Table of formation energy and mean nearest-neighbour distance for crystals of space group R3m

For 12 crystals of space group R3m we computed the formation energy and mean nearest-neighbour distance with PBEsol in VASP 6.6.1, and the results are collected in the table. The mean atomic mass is not a calculated property here. It is taken straight from the composition given by the formula.

```
crystal      formation energy (eV/atom)  mean atomic mass (u)  mean nearest-neighbour distance (Å)
Hg5Se2S3                         -0.176                   126                                2.580
Al3GaIn3Sb7                      -0.076                    96                                2.711
Al3GaAs2P2                       -0.462                    45                                2.389
Al7Sb4P3                         -0.228                    55                                2.486
ZnSiSbAs                         -0.019                    73                                2.423
InCuAg2Au                         0.077                   118                                2.748
GeSnSeC                           0.710                    71                                2.215
Mg3CdSe3S                        -1.087                    57                                2.513
HgS                              -0.173                   116                                2.548
Be3Hg2SeS4                       -0.538                    64                                2.223
Zr2HfNb2N5                       -1.683                    62                                2.221
HgSbAs                            0.073                   132                                2.834
```

Among these crystals, GeSnSeC has the smallest mean nearest-neighbour distance, 2.215 Å, while HgSbAs has the largest mean nearest-neighbour distance, 2.834 Å. There is a tendency in the table: a higher mean atomic mass mostly comes with a larger mean nearest-neighbour distance. Compare GeSnSeC with Al7Sb4P3. Although GeSnSeC has a higher mean atomic mass (71 u versus 55 u), its mean nearest-neighbour distance is smaller (2.215 Å versus 2.486 Å).